Table of volume per atom, maximum zone-centre phonon frequency without LO shift, effective hole mass and effective electron mass for crystals of three elements

Each row holds one of 8 crystals of three elements. The columns give the volume per atom, maximum zone-centre phonon frequency without LO shift, effective hole mass and effective electron mass, calculated with HSE06 in the unnamed plane-wave code.

| crystal | structure | volume per atom (Å³) | max. phonon at Γ, no LO shift (cm⁻¹) | hole mass (mₑ) | electron mass (mₑ) |
|---|---|---|---|---|---|
| SiPb2O4 | I4/mmm | 13.23 | 717.6 | 0.742 | 0.33 |
| MgSb2O6 | C2/m | 12.33 | 820.4 | 3.976 | 0.33 |
| CaPbO3 | R-3 | 14.35 | 571.9 | 2.794 | 0.38 |
| MgWN2 | P6_3/mmc | 9.58 | 828.2 | 0.354 | 0.42 |
| BaSr3O4 | Pm-3m | 18.23 | 303.0 | 0.844 | 0.50 |
| LaCuO2 | R-3m | 18.08 | 643.1 | 3.017 | 0.69 |
| LuTaO4 | Cmc2_1 | 13.09 | 938.1 | 1.873 | 1.57 |
| YTaO4 | Cmc2_1 | 13.17 | 916.6 | 2.061 | 1.58 |

The highest maximum zone-centre phonon frequency without LO shift in the table belongs to LuTaO4, at 938.1 cm⁻¹. The lowest belongs to BaSr3O4, at 303.0 cm⁻¹. The volume per atom mostly falls as the maximum zone-centre phonon frequency without LO shift rises. Crystals with a higher maximum zone-centre phonon frequency without LO shift usually show a smaller volume per atom.

LuTaO4 and MgWN2 go against this tendency. LuTaO4 has the higher maximum zone-centre phonon frequency without LO shift of the two (938.1 cm⁻¹ against 828.2 cm⁻¹). Yet its volume per atom is larger (13.09 Å³ against 9.58 Å³). YTaO4 and MgSb2O6 form one more exception. With 916.6 cm⁻¹, YTaO4 has a higher maximum zone-centre phonon frequency without LO shift than MgSb2O6 with 820.4 cm⁻¹. Even so, YTaO4 has a larger volume per atom, at 13.17 Å³ against 12.33 Å³.